### Crystals of space group P3m1: mean nearest-neighbour distance, density of states near the Fermi level and density

We use VASP 6.6.1 to calculate, with PBE+D3(BJ), the mean nearest-neighbour distance, density of states near the Fermi level and density of 15 crystals of space group P3m1. The table collects the results.

| crystal | mean nearest-neighbour distance (Å) | DOS within 0.2 eV of the Fermi level (states/eV per atom) | density (g/cm³) |
|---|---|---|---|
| Sn3TeSe5 | 2.76 | 0.19 | 6.132 |
| ZrHf2Te3Se3 | 2.74 | 0.24 | 7.436 |
| HfNbSnS6 | 2.53 | 0.27 | 5.181 |
| TiWTeSe3 | 2.58 | 0.33 | 7.711 |
| PtW2S6 | 2.41 | 0.34 | 7.824 |
| Ti2TeSeS2 | 2.50 | 0.38 | 4.852 |
| TaSbCl | 2.67 | 0.43 | 8.726 |
| ReWSe2S2 | 2.44 | 0.49 | 8.959 |
| AgBiNF | 2.21 | 0.51 | 7.932 |
| HfMoTeS3 | 2.53 | 0.58 | 6.773 |
| NaGaSeS | 2.53 | 0.58 | 3.361 |
| ZrVTe2S2 | 2.56 | 0.61 | 5.747 |
| ScTaTe2S2 | 2.62 | 0.67 | 6.431 |
| NbBiSe2S2 | 2.66 | 0.80 | 6.536 |
| Nb2TeS3 | 2.52 | 0.96 | 5.624 |

Across the table, the density of states near the Fermi level and the density vary without a clear pattern between them. The 3 crystals that contain tungsten have a mean density of 8.165 g/cm³, while the others average 6.228 g/cm³.

Whether all of these crystals can be made remains open, since calculations of this kind do not settle it. Some exist only on paper.